Each row of the table is one of 12 crystals of two elements. The columns give the maximum zone-centre phonon frequency without LO shift, volume per atom and elastic constant C44. These are results of MACE-MPA-0 calculations in MACE 0.3.16.

| crystal | structure | max. phonon at Γ, no LO shift (cm⁻¹) | volume per atom (Å³) | C44 (GPa) |
|---|---|---|---|---|
| TiAu | CsCl type | 121.2 | 17.5 | 70.73 |
| Bi5Sb3 | R3m | 130.4 | 35.4 | 12.30 |
| KAs2 | cubic Laves | 135.8 | 24.2 | 19.47 |
| Pt3Re | I4/mmm | 164.9 | 15.2 | 170.01 |
| Nb3Pd4 | I4/mmm | 181.6 | 16.6 | 70.58 |
| Ga2Fe | P4/mmm | 199.5 | 14.8 | 41.70 |
| Co2Ir | I4/mmm | 230.0 | 12.3 | 163.81 |
| V4Pd5 | I4/mmm | 231.0 | 14.5 | 93.46 |
| Co3Cu | P4/mmm | 240.0 | 11.2 | 124.66 |
| FeNi3 | Cu3Au type | 267.7 | 11.2 | 131.73 |
| GaP | zinc blende | 330.6 | 20.9 | 50.65 |
| SiGe7 | P-43m | 340.5 | 22.9 | 54.90 |

Pt3Re has the highest elastic constant C44, with 170.01 GPa. Bi5Sb3 has the lowest, with 12.30 GPa. As a rule, a larger volume per atom goes with a lower elastic constant C44 in this table. The tendency does not hold for TiAu and Ga2Fe. The volume per atom of TiAu is 17.5 Å³, that of Ga2Fe is 14.8 Å³. The elastic constant C44 of TiAu is 70.73 GPa, that of Ga2Fe is 41.70 GPa, so it is higher for TiAu. Compare Pt3Re with Co3Cu. The volume per atom is 15.2 Å³ for Pt3Re and 11.2 Å³ for Co3Cu. Pt3Re thus has the larger volume per atom. Its elastic constant C44 is nevertheless higher, with 170.01 GPa versus 124.66 GPa. This is another exception.